### Computed minimum direct gap, maximum zone-centre phonon frequency without LO shift, minimum optical phonon frequency and shear modulus of crystals that contain indium

The table lists the minimum direct gap, maximum zone-centre phonon frequency without LO shift, minimum optical phonon frequency and shear modulus of 11 crystals that contain indium, calculated with LDA in CP2K 2026.2.

| crystal | structure | minimum direct gap (eV) | max. phonon at Γ, no LO shift (cm⁻¹) | min. optical phonon at Γ (cm⁻¹) | shear modulus (GPa) |
|---|---|---|---|---|---|
| Sc2AlInN4 | P2/m | 1.4 | 697.2 | 151 | 136.66 |
| In2BrClO2 | Pmm2 | 2.1 | 628.7 | 51 | 23.51 |
| AlInS3 | R32 | 1.7 | 378.8 | 88 | 38.44 |
| GaInS3 | R32 | 0.5 | 360.1 | 65 | 29.36 |
| AlIn3Sb3P | R3m | 0.3 | 356.0 | 42 | 26.33 |
| In2PBr | R3m | 1.2 | 340.9 | 25 | 9.99 |
| InP | wurtzite | 0.6 | 336.0 | 50 | 33.38 |
| Al2InSb3 | I-4m2 | 0.9 | 331.7 | 47 | 28.63 |
| In2SeS | R3m | 0.4 | 270.8 | 43 | 16.72 |
| GaInTeSe | P3m1 | 0.3 | 259.0 | 18 | 16.80 |
| InBiSe3 | C2/m | 0.3 | 193.8 | 44 | 19.39 |

Crystals with a higher minimum optical phonon frequency mostly showed a higher shear modulus as well. One deviation concerned In2BrClO2 and Al2InSb3. Although In2BrClO2 had the higher minimum optical phonon frequency, with 51 cm⁻¹ against 47 cm⁻¹, its shear modulus (23.51 GPa) was lower than that of Al2InSb3 (28.63 GPa).

InBiSe3 and AlIn3Sb3P formed a further exception: the minimum optical phonon frequency of InBiSe3 was higher (44 cm⁻¹ against 42 cm⁻¹), whereas its shear modulus was lower (19.39 GPa against 26.33 GPa). The extremes of the shear modulus were 136.66 GPa for Sc2AlInN4 and 9.99 GPa for In2PBr. Grouping the crystals showed a mean shear modulus of 57.52 GPa for the 4 that contain aluminium, against 21.31 GPa for all others.